**Crystals of the WC type that contain molybdenum: lattice parameter a, density of states near the Fermi level and density**

This section looks at 6 crystals of the WC type that contain molybdenum. For each of them, the lattice parameter a, density of states near the Fermi level and density were calculated with PBEsol, using VASP.

```
crystal   a (Å)  DOS within 0.2 eV of the Fermi level (states/eV per atom)  density (g/cm³)
IrMo     2.7549                                                       0.76           16.432
RhMo     2.7395                                                       0.93           11.545
MoC      2.8934                                                       0.21            8.808
HfMo     3.2077                                                       0.87           12.360
RuMo     2.7401                                                       0.90           11.431
CoMo     2.6626                                                       1.10           10.075
```

The density of states near the Fermi level and the lattice parameter a tend to move in opposite directions, so a higher density of states near the Fermi level usually comes with a smaller lattice parameter a. HfMo and IrMo go against this tendency. HfMo has the higher density of states near the Fermi level of the two (0.87 states/eV per atom against 0.76 states/eV per atom), but its lattice parameter a (3.2077 Å) is larger than that of IrMo (2.7549 Å). The lattice parameter a ranges from 2.6626 Å for CoMo up to 3.2077 Å for HfMo.